Below are change in volume per atom, distance to the site's neighbours and substitution energy of 6 bismuth-doped crystals that contain tin. All values were calculated with PET-OMat-S in UPET 0.3.1.

```
crystal    crystal structure                      defect  change in volume (%)  mean distance to neighbours (Å)  substitution energy (eV)
SiSn3O8                 Cmmm  Bi-doped, cell of 24 atoms                   3.5                           2.2094                     2.817
Si8GeSn                  R3m  Bi-doped, cell of 40 atoms                   0.6                           2.6580                     1.042
HfSi2SnO8              I-4m2  Bi-doped, cell of 36 atoms                   4.3                           2.0750                     8.818
SiGeSn2                  R3m  Bi-doped, cell of 28 atoms                   1.4                           2.7824                     0.768
TiSnPb2O6               P4mm  Bi-doped, cell of 40 atoms                   3.0                           2.2592                     1.991
Si2Ge3Sn               I-4m2  Bi-doped, cell of 30 atoms                   1.2                           2.7475                     0.762
```

On the whole, substitution energy follows change in volume per atom: the larger the change in volume per atom, the higher the substitution energy, with exceptions. Compare Bi-doped SiGeSn2 and Bi-doped Si8GeSn. Bi-doped SiGeSn2 has a larger change in volume per atom (1.4 % vs 0.6 %), but its substitution energy is lower: 0.768 eV vs 1.042 eV. Of all entries, Bi-doped HfSi2SnO8 has the largest change in volume per atom, 4.3 %, and Bi-doped Si8GeSn the smallest change in volume per atom, 0.6 %. All defects are neutral, with energies referred to atoms exchanged with the pure elements.